### Calculated maximum gap near the Fermi level, change in volume per atom and substitution energy of point defects in crystals that contain cadmium

Using PBEsol in the unnamed plane-wave code, we obtain the maximum gap near the Fermi level, change in volume per atom and substitution energy of 13 point defects in crystals that contain cadmium. The table below lists the results.

```
crystal     crystal structure                                                               defect  max. gap near the Fermi level (eV)  change in volume (%)  substitution energy (eV)
Zn3CdSO3                   Pm  Ga-doped, +1.5% biaxial strain in the (001) plane, cell of 32 atoms                                0.20                  -1.5                    -0.824
In4CdP4S                  R3m                                           Al-doped, cell of 40 atoms                                0.57                  -1.1                    -0.646
MgZn4CdO6                  Cm                                           Ga-doped, cell of 24 atoms                                0.59                   0.8                    -0.322
CdHgS2                 Pna2_1                                           Se-doped, cell of 32 atoms                                0.25                   0.8                     0.105
CdCu2SnSe4              I-42m                                           Ge-doped, cell of 32 atoms                                0.28                  -1.4                     0.244
CdAg2SiS4              Pmn2_1                                           Se-doped, cell of 32 atoms                                0.93                   0.9                     0.361
MgCdSeS                  P3m1                                           Li-doped, cell of 36 atoms                                1.81                  -0.9                     0.442
CdSnP2                  I-42d                                           Ag-doped, cell of 32 atoms                                0.31                  -0.9                     1.000
CdCu2GeS4              Pmn2_1                                           Bi-doped, cell of 32 atoms                                0.61                   3.2                     1.473
CdCu2SiS4              Pmn2_1                                           Cl-doped, cell of 32 atoms                                0.88                   3.1                     1.649
CdSiP2                  I-42d                                           Se-doped, cell of 40 atoms                                1.17                   0.1                     1.934
MgCd2Se3               Cmc2_1                                           In-doped, cell of 24 atoms                                0.79                   2.2                     2.167
Ga4CdO7                  C2/c                                           Hg-doped, cell of 24 atoms                                1.36                   2.0                     5.834
```

The substitution energy ranges from -0.824 eV for Ga-doped Zn3CdSO3 to 5.834 eV for Hg-doped Ga4CdO7. The table shows a general tendency for the maximum gap near the Fermi level to increase along with the substitution energy, although not in every case. Compared with Li-doped MgCdSeS, In-doped MgCd2Se3 has a higher substitution energy, 2.167 eV against 0.442 eV, but a maximum gap near the Fermi level that is smaller, 0.79 eV against 1.81 eV.